## Computed minimum direct gaps of crystals that contain silicon

Calculated with PBE in GPAW 26.7.0, the minimum direct gaps of 9 crystals that contain silicon are collected in the table below. The crystal structures had been relaxed with r2SCAN before these calculations. The column for mean atomic mass is derived from the formula alone.

| crystal | structure | mean atomic mass (u) | minimum direct gap (eV) |
|---|---|---|---|
| Zr2Hf4SiGeO16 | P-4m2 | 52 | 4.0 |
| MgCdSiGeO6 | R3 | 33 | 2.8 |
| Mg2Si | antifluorite | 26 | 1.8 |
| Zr2HfSiO8 | Pmmm | 43 | 1.7 |
| Si2Ge | Imm2 | 43 | 1.1 |
| Si3Ge | P-4m2 | 39 | 0.7 |
| Si3GeSn2 | Imm2 | 66 | 0.5 |
| Si14GeSn | P-42m | 37 | 0.3 |
| FeSi | P2_13 | 42 | 0.2 |

- With 4.0 eV, Zr2Hf4SiGeO16 has the largest minimum direct gap listed, while FeSi has the smallest at 0.2 eV.
- For this set of crystals, mean atomic mass and minimum direct gap vary without any clear connection.
- Averaged over the 3 crystals that contain oxygen, the minimum direct gap is 2.8 eV. For the rest it is 0.8 eV.